Given below are defect formation energy, outward shift of the neighbours and maximum shift of a host atom of 14 tellurium vacancies in crystals that contain selenium, as calculated with PBEsol using the unnamed code.

| crystal | crystal structure | defect | defect formation energy (eV) | mean outward shift of neighbours (Å) | max. shift of a host atom (Å) |
|---|---|---|---|---|---|
| ScSbTe2Se | R3m | Te vacancy (next to 3 Sc), −1% biaxial strain in the (0001) plane, cell of 34 atoms | 2.6 | 0.268 | 0.28 |
| PtSnTeSe2S | – | Te vacancy, sheet, cell of 35 atoms | 1.6 | 0.102 | 0.27 |
| Mo4Te6SeS | – | Te vacancy (site 3 of 6), sheet, cell of 23 atoms | 1.7 | -0.016 | 0.23 |
| Pt2TeSe2S | Cm | Te vacancy, cell of 35 atoms | 1.9 | -0.021 | 0.12 |
| Te11Se | C2 | Te vacancy (site 4 of 6), cell of 35 atoms | 1.0 | -0.064 | 0.20 |
| HfPtTe2Se2 | – | Te vacancy (next to 1 Hf and 2 Pt), sheet, cell of 35 atoms | 1.3 | -0.077 | 0.65 |
| Mg2Zn4Te5Se | P3m1 | Te vacancy (site 4 of 5), cell of 35 atoms | 3.1 | -0.126 | 1.01 |
| Sb4Te5Se | Cm | Te vacancy (site 1 of 5), cell of 29 atoms | 1.3 | -0.142 | 0.40 |
| Zn2TeSe | P-4m2 | Te vacancy, cell of 31 atoms | 2.9 | -0.143 | 0.83 |
| Sn3Te2Se | P-3m1 | Te vacancy, cell of 23 atoms | 2.0 | -0.143 | 0.39 |
| Cd3Te2Se | C2 | Te vacancy, cell of 23 atoms | 2.2 | -0.162 | 1.20 |
| Zn2Hg3Te4Se | R3m | Te vacancy (site 4 of 4), cell of 29 atoms | 1.6 | -0.180 | 0.86 |
| MgZn6Te2Se5 | R3m | Te vacancy (next to 4 Zn), cell of 41 atoms | 2.7 | -0.416 | 0.71 |
| Cd2TeSe | C222 | Te vacancy, −3.6% biaxial strain in the (110) plane, cell of 31 atoms | 2.4 | -0.633 | 0.63 |

The outward shift of the neighbours ranges from -0.633 Å for the Te vacancy in Cd2TeSe to 0.268 Å for the Te vacancy in ScSbTe2Se. A tendency is seen: as the maximum shift of a host atom rises, the outward shift of the neighbours mostly falls.

Against this trend, the outward shift of the neighbours of the Te vacancy in Mg2Zn4Te5Se (-0.126 Å) is larger than that of the Te vacancy in Cd2TeSe (-0.633 Å), even though the maximum shift of a host atom of the Te vacancy in Mg2Zn4Te5Se (1.01 Å) is larger than that of the Te vacancy in Cd2TeSe (0.63 Å). A mean outward shift of the neighbours of 0.022 Å is found for the 3 crystals that contain sulfur, against -0.165 Å for the rest.

Neutral defects are considered. Energies are given for atoms exchanged with the pure elements.